Ran 14 crystals that contain oxygen in SevenNet with SevenNet-0. The table lists the resulting volume per atom and minimum optical phonon frequency.

| crystal | volume per atom (Å³) | min. optical phonon at Γ (cm⁻¹) |
|---|---|---|
| Ba2CaMoO6 (Fm-3m) | 15.364 | -68.76 |
| ZrCuO3 (R-3) | 11.824 | 39.40 |
| MgNb2O6 (P4_2/mnm) | 11.906 | -119.04 |
| Na2MnCoO4 (P-3m1) | 10.930 | -333.88 |
| ScAlO3 (R-3) | 10.258 | 219.59 |
| CuAgO (half-Heusler) | 13.732 | 61.78 |
| WSiGeO6 (P2) | 18.380 | -88.00 |
| ZrRu2Pb3O9 (Cmmm) | 13.571 | -143.31 |
| Zr2NbO6 (Immm) | 11.104 | 63.07 |
| NbSn2SbO6 (P4/mmm) | 14.484 | -182.89 |
| TiGe2SnO6 (Fm-3m) | 12.525 | -285.00 |
| CaTiTeO2 (P3m1) | 16.929 | -62.71 |
| SrCaTa2O6 (I-42m) | 13.041 | -81.97 |
| MoTe2O9 (Cmmm) | 15.107 | -284.52 |

Minimum optical phonon frequency runs from -333.88 cm⁻¹ for Na2MnCoO4 up to 219.59 cm⁻¹ for ScAlO3. Volume per atom and minimum optical phonon frequency do not follow each other here in any clear way. Na2MnCoO4 and Zr2NbO6 barely differ in volume per atom (10.930 Å³, 11.104 Å³). In minimum optical phonon frequency they are well apart (-333.88 cm⁻¹, 63.07 cm⁻¹). Reading the phonon table: negative entries mark imaginary frequencies. Where one appears, the structure is not stable in this form.